We calculated the distance to the site's neighbours and change in volume per atom of 17 tungsten-doped crystals that contain nitrogen with PET-OMAD-S. The runs were done in UPET. The table below collects the results.

| crystal | crystal structure | defect | mean distance to neighbours (Å) | change in volume (%) |
|---|---|---|---|---|
| VRuCN | P3m1 | W-doped, cell of 32 atoms | 2.0664 | 1.402 |
| Ti4CN | Cmmm | W-doped, cell of 24 atoms | 2.0867 | −0.115 |
| TiMoN2 | P-6m2 | W-doped, cell of 36 atoms | 2.1140 | 0.461 |
| Ti2AlN | P6_3/mmc | W-doped, cell of 32 atoms | 2.1220 | −0.346 |
| Ta4Nb4CN3 | P3m1 | W-doped, cell of 48 atoms | 2.1429 | −0.292 |
| NbMo3N4 | P-6m2 | W-doped, cell of 32 atoms | 2.1440 | −0.293 |
| TiNbCN | P4/mmm | W-doped, cell of 32 atoms | 2.1538 | −0.514 |
| NbMoN2 | P-6m2 | W-doped, cell of 32 atoms | 2.1612 | −0.342 |
| TaNb2N3 | Amm2 | W-doped, cell of 30 atoms | 2.1786 | −0.366 |
| HfTa2NbN4 | P-6m2 | W-doped, cell of 32 atoms | 2.1888 | −0.816 |
| TaNbCN | Pmm2 | W-doped, cell of 32 atoms | 2.1920 | −0.522 |
| Hf2NbN3 | P-3m1 | W-doped, cell of 24 atoms | 2.2055 | −0.555 |
| Hf2InN | P6_3/mmc | W-doped, cell of 32 atoms | 2.2176 | −1.057 |
| Zr3NbC2N2 | R-3m | W-doped, cell of 32 atoms | 2.2263 | −0.577 |
| Zr2NbC2N | P-3m1 | W-doped, cell of 24 atoms | 2.2317 | −0.779 |
| Hf2TiCN2 | I4mm | W-doped, cell of 30 atoms | 2.2418 | 0.141 |
| Hf2CN | R-3m | W-doped, cell of 28 atoms | 2.2618 | −1.167 |

The change in volume per atom reaches its maximum of 1.402 % for W-doped VRuCN. Its minimum, −1.167 %, belongs to W-doped Hf2CN. In most cases, the crystals with a larger distance to the site's neighbours have a smaller change in volume per atom. Compare W-doped Hf2TiCN2 with W-doped TiNbCN. The distance to the site's neighbours is larger for W-doped Hf2TiCN2 (2.2418 Å against 2.1538 Å). The change in volume per atom is larger for W-doped Hf2TiCN2 (0.141 % against −0.514 %).